Gathered in the table are 10 crystals of space group Ima2, together with their mean nearest-neighbour distance and density as calculated with UPET 0.3.1 using PET-OMAD-S. Mean atomic masses are included for reference and follow from the formulas rather than from any calculation. Whether all of these crystals can be made is not something calculations of this kind can settle, and some of them exist only on paper.

```
crystal      mean atomic mass (u)  mean nearest-neighbour distance (Å)  density (g/cm³)
ZrWSi                         101                               2.6162             10.3
SrTaP2I                        91                               2.6107              5.8
SrTaP2Br                       82                               2.5621              5.6
TiSnN2                         49                               1.9954              5.5
SrTaP2Cl                       73                               2.4985              5.4
ZnBeTeSe                       70                               2.3566              5.3
SiGeC                          38                               1.8626              4.6
Cs2MgAsI                       98                               3.0654              3.9
Al2GaInAsP3                    51                               2.4030              3.8
SiO2                           20                               1.6163              1.8
```

At one end of the range of mean nearest-neighbour distances stands Cs2MgAsI with 3.0654 Å, at the other SiO2 with 1.6163 Å. In most of these crystals a larger mean nearest-neighbour distance is matched by a higher mean atomic mass, although this holds as a tendency rather than a rule. One pair that goes against it is Cs2MgAsI and ZrWSi. Although Cs2MgAsI has the larger mean nearest-neighbour distance, 3.0654 Å compared with 2.6162 Å, its mean atomic mass of 98 u is lower than the 101 u of ZrWSi.